# Calculated lattice parameter a and bulk modulus of crystals with the Heusler structure

This table covers 14 crystals with the Heusler structure. For each it gives lattice parameter a and bulk modulus, as calculated with PET-OMat-S using UPET.

```
crystal   a (Å)  bulk modulus (GPa)
AlRu2Mo  6.1090              237.29
AlFe2Si  5.6038              206.03
TiCr2Mo  6.0246              200.82
AlGaCo2  5.7302              173.07
VNi2Sn   6.0401              152.60
Ni2AuSn  6.1893              145.76
InNi2Sn  6.3194              113.54
LiNi2Sn  5.9894              110.82
TbGaAg2  6.8450               75.21
Li2AgAu  6.2933               48.49
Ac2ZnGe  7.7898               44.30
Ac2ZnSn  8.0279               41.69
Li2AgSn  6.5250               41.56
Ac2ZnPb  8.1203               36.49
```

At 237.29 GPa, the bulk modulus of AlRu2Mo is the highest here. The bulk modulus of Ac2ZnPb, 36.49 GPa, is the lowest. Crystals with a larger lattice parameter a mostly have a lower bulk modulus. This does not hold for AlRu2Mo and AlGaCo2. AlRu2Mo has the larger lattice parameter a of the two, 6.1090 Å against 5.7302 Å. Its bulk modulus of 237.29 GPa is higher than the 173.07 GPa of AlGaCo2.